## Computed volume per atom and band gap of crystals that contain rubidium

Calculations with rSCAN in VASP 6.6.1 gave volume per atom and band gap for 12 crystals that contain rubidium. The table collects the results.

\begin{tabular}{lrrr}
\hline
crystal & structure & volume per atom (Å³) & band gap (eV) \\
\hline
RbCdSb & P4/nmm & 34.71 & 0.0 \\
Rb2NbVO6 & Fm-3m & 12.42 & 0.8 \\
RbSr2AsI2 & P-6m2 & 39.73 & 1.1 \\
RbTaN2 & R-3m & 14.57 & 1.3 \\
RbBiTe2 & R-3m & 39.31 & 1.3 \\
RbCdBr3 & cubic perovskite & 33.43 & 1.4 \\
RbBiS2 & R-3m & 28.80 & 1.7 \\
Rb2PdC2 & P-3m1 & 26.45 & 1.7 \\
RbO & Immm & 22.00 & 2.3 \\
RbCdBr3 & P6\_3/mmc & 33.95 & 3.4 \\
RbCdBr3 & P6\_3mc & 33.96 & 3.4 \\
Rb2NaInF6 & Fm-3m & 16.04 & 6.4 \\
\hline
\end{tabular}

Across this table, knowing the volume per atom of a crystal says little about its band gap.